The table lists the distance to the site's neighbours, change in volume per atom and maximum gap near the Fermi level of 11 point defects in crystals that contain silicon, which I calculated with r2SCAN in the unnamed code.

| crystal | crystal structure | defect | mean distance to neighbours (Å) | change in volume (%) | max. gap near the Fermi level (eV) |
|---|---|---|---|---|---|
| Si3Ge5Sn2 | Imm2 | Al-doped, cell of 30 atoms | 2.469 | 0.7 | 0.405 |
| SiO2 | rutile | Pb-doped, cell of 48 atoms | 2.040 | 4.5 | 4.110 |
| SiGe2Sn3N8 | Pm | Sb-doped, cell of 42 atoms | 2.036 | 0.9 | 1.197 |
| BaSi2 | Pnma | Cu-doped, cell of 24 atoms | 2.452 | -1.0 | 0.257 |
| Si3N4 | P6_3/m | Ag-doped, cell of 42 atoms | 2.032 | 2.8 | 3.918 |
| Si2Ge | Cm | 25% Ga | 2.408 | 0.3 | 0.465 |
| MgSiO3 | R-3 | Sn-doped, cell of 70 atoms | 2.335 | 2.7 | 3.889 |
| CdSiP2 | I-42d | Pb-doped, cell of 40 atoms | 2.799 | 1.6 | 0.698 |
| SiC | R3m | 12.5% O | 2.138 | 2.0 | 0.638 |
| Si | Cmcm | Bi-doped, cell of 60 atoms | 2.661 | 1.1 | 0.450 |
| Mg2SiSnO6 | R3 | In-doped, cell of 40 atoms | 2.130 | 4.7 | 3.936 |

The change in volume per atom and the maximum gap near the Fermi level tend to go together: a larger change in volume per atom mostly comes with a larger maximum gap near the Fermi level. This does not hold for SiC with 12.5% O and Sb-doped SiGe2Sn3N8. With 2.0 % against 0.9 %, SiC with 12.5% O has the larger change in volume per atom, yet its maximum gap near the Fermi level is smaller: 0.638 eV against 1.197 eV. Averaged over the 3 crystals that contain oxygen, the maximum gap near the Fermi level is 3.978 eV, against 1.004 eV for the rest. The largest maximum gap near the Fermi level I found is that of Pb-doped SiO2 (4.110 eV). The smallest maximum gap near the Fermi level is that of Cu-doped BaSi2 (0.257 eV).